# Volume per atom and Young's modulus of crystals of four elements

For 6 crystals of four elements we calculated the volume per atom and Young's modulus with PET-OMat-S, using UPET, and the results are collected in the table below.

| crystal | structure | volume per atom (Å³) | Young's modulus (GPa) |
|---|---|---|---|
| AlInAg2Te4 | I-4 | 33.228 | 39.0 |
| GePbTeSe | P4/mmm | 29.663 | 60.1 |
| CdAg2SnSe4 | Aem2 | 29.361 | 32.2 |
| Al5GaIn2As8 | Imm2 | 24.989 | 87.1 |
| Li2CrCoP2 | P-4m2 | 13.851 | 95.9 |
| TaCoNiSi2 | I-4m2 | 12.820 | 223.4 |

There is a general tendency for the Young's modulus to be lower where the volume per atom is larger. AlInAg2Te4 and CdAg2SnSe4 go against this tendency: with a volume per atom of 33.228 Å³, AlInAg2Te4 exceeds CdAg2SnSe4 (29.361 Å³) in this respect, yet its Young's modulus, 39.0 GPa, is higher than that of CdAg2SnSe4, 32.2 GPa.